**Table of formation energy, volume per atom and minimum optical phonon frequency, crystals of space group Pmm2**

For 11 crystals of space group Pmm2, the formation energy, volume per atom and minimum optical phonon frequency were calculated with MACE-MPA-0 in MACE. The values are given below.

```
crystal,formation energy (eV/atom),volume per atom (Å³),min. optical phonon at Γ (cm⁻¹)
CaCdAsI,-0.7846,38.4,15.2
Ge7Pb,0.1006,25.4,34.9
ZnCdSnO3,-1.2119,17.9,24.5
CoIrAsP,-0.2389,14.6,-120.6
Ta2SiC,-0.1782,14.5,74.5
AuSn2SbO6,-1.1631,14.0,-191.2
LiAgGeO3,-1.4436,13.8,34.1
FeCo2Ni4Au,0.0506,12.0,101.6
Ta2WMoC4,-0.1967,10.8,77.6
ZrHfTi2N4,-1.6876,10.7,124.5
Ta2WMoN4,-0.6988,10.4,85.4
```

ZrHfTi2N4 has the highest minimum optical phonon frequency (124.5 cm⁻¹) and AuSn2SbO6 the lowest minimum optical phonon frequency (-191.2 cm⁻¹). Where the volume per atom is larger, the minimum optical phonon frequency is mostly lower. An exception is Ge7Pb: its volume per atom is larger than that of AuSn2SbO6 (25.4 Å³ against 14.0 Å³), yet its minimum optical phonon frequency is higher (34.9 cm⁻¹ against -191.2 cm⁻¹). AuSn2SbO6 and LiAgGeO3 have nearly the same volume per atom (14.0 Å³ and 13.8 Å³) but clearly different minimum optical phonon frequencies (-191.2 cm⁻¹ and 34.1 cm⁻¹). The 3 crystals that contain oxygen have a mean minimum optical phonon frequency of -44.2 cm⁻¹, the others one of 49.1 cm⁻¹. Imaginary phonon frequencies are recorded in the table with a negative sign. Any such entry shows that the structure is not stable in this form.